### Crystals that contain calcium: band gaps

For 10 crystals that contain calcium, we calculated the band gaps with SCAN, using VASP 6.6.1. The results are collected in the table that follows. These calculations start from structures that had already been relaxed, using r2SCAN rather than the method applied here. Only the mean atomic mass does not come from the calculations, since it is determined by the formula.

| crystal | structure | mean atomic mass (u) | band gap (eV) |
|---|---|---|---|
| Ca3Hf3Sn2C2 | P-4m2 | 91.71 | 0.00 |
| CaPd2Ge2 | I4/mmm | 79.64 | 0.00 |
| Ca4CI4 | I4/mmm | 75.55 | 0.30 |
| Ca4CBr4 | I4/mmm | 54.66 | 0.46 |
| Ca2TaSbO6 | P4/mmm | 47.89 | 0.00 |
| Ca3WO6 | P2_1/c | 40.01 | 3.48 |
| SrCaSi4 | P2/c | 40.01 | 0.00 |
| Ca2MgWO6 | P2_1/c | 38.43 | 3.66 |
| SrCaOsH6 | F-43m | 36.00 | 2.97 |
| CaH2 | Pnma | 14.03 | 3.49 |

On the whole, the mean atomic mass and the band gap move in opposite directions: where the mean atomic mass is higher, the band gap is usually smaller. The tendency does not hold everywhere. Compared with SrCaSi4, Ca4CI4 has a higher mean atomic mass (75.55 u against 40.01 u) but a larger band gap (0.30 eV against 0.00 eV). On average, the band gap is 0.25 eV for the 3 crystals that contain carbon and 1.94 eV for the remaining ones.